Computed effective hole mass, volume per atom, minimum optical phonon frequency and Young's modulus across a set of crystals that contain arsenic

Using GPAW 26.7.0, the effective hole mass, volume per atom, minimum optical phonon frequency and Young's modulus of the 8 crystals that contain arsenic collected in this table were computed with PBE.

| crystal | structure | hole mass (mₑ) | volume per atom (Å³) | min. optical phonon at Γ (cm⁻¹) | Young's modulus (GPa) |
|---|---|---|---|---|---|
| Al4SbAsP2 | Cm | 0.25 | 23.66 | 66.61 | 98.8 |
| AlGa5As6 | C222 | 0.08 | 23.92 | 71.71 | 98.7 |
| Al3SbAsP | P3m1 | 0.24 | 24.67 | 55.18 | 92.8 |
| Al3SbAs2 | P3m1 | 0.22 | 25.68 | 53.57 | 88.2 |
| Al2GaSbAs2 | Cm | 0.14 | 25.71 | 69.63 | 88.5 |
| AlIn2As2P | Cm | 0.09 | 26.23 | 59.94 | 81.0 |
| Al3Sb2As | Imm2 | 0.18 | 27.75 | 66.44 | 80.3 |
| Al3Sb2As | I-4m2 | 0.17 | 27.80 | 62.78 | 79.9 |

In most cases, a larger volume per atom goes together with a lower Young's modulus. Compared with Al3SbAs2, Al2GaSbAs2 has a larger volume per atom (25.71 Å³ vs. 25.68 Å³) and still a higher Young's modulus (88.5 GPa vs. 88.2 GPa), contrary to the trend. At the upper end of the range of Young's modulus lies Al4SbAsP2 with 98.8 GPa, and at the lower end Al3Sb2As (I-4m2) with 79.9 GPa.